The data cover 10 crystals that contain yttrium. Their formation energy, band gap and mean nearest-neighbour distance were computed in SIESTA 5.4.2 at the LDA level.

```
crystal           formation energy (eV/atom)  band gap (eV)  mean nearest-neighbour distance (Å)
Y2ScAlO6 (R3)                         -3.897          4.545                                 2.00
NaYO2 (P6_3/mmc)                      -2.998          1.983                                 2.14
YScN2 (C2/m)                          -2.397          0.000                                 2.26
Y3Sc3AlN7 (R3m)                       -2.263          0.000                                 2.25
YCI (C2/m)                            -1.141          0.000                                 2.24
Y2Ni3S2 (R-3m)                        -0.994          0.000                                 2.34
YSc3N (Pm-3m)                         -0.834          0.000                                 2.45
Y3Al3Ni2Pd (P-6)                      -0.732          0.000                                 2.65
YIn5N6 (P-3m1)                        -0.551          0.560                                 2.33
Y3InAg2 (P-3m1)                       -0.438          0.000                                 3.02
```

Crystals with a higher formation energy mostly have a larger mean nearest-neighbour distance as well. This is a tendency, and exceptions occur. Against the trend, the mean nearest-neighbour distance of YCI is smaller than that of YScN2, at 2.24 Å against 2.26 Å. This holds although the formation energy of YCI is higher, at -1.141 eV/atom against -2.397 eV/atom. The comparison of YIn5N6 with YSc3N gives another counterexample. For formation energy, the values are -0.551 eV/atom for YIn5N6 and -0.834 eV/atom for YSc3N, so the formation energy of YIn5N6 is higher. For mean nearest-neighbour distance, the values are 2.33 Å for YIn5N6 and 2.45 Å for YSc3N, so the mean nearest-neighbour distance of YIn5N6 is smaller. The mean formation energy is -2.348 eV/atom for the 4 crystals that contain scandium. It is -1.142 eV/atom for the remaining crystals. The largest value of the formation energy is -0.438 eV/atom, for Y3InAg2. The smallest is -3.897 eV/atom, for Y2ScAlO6.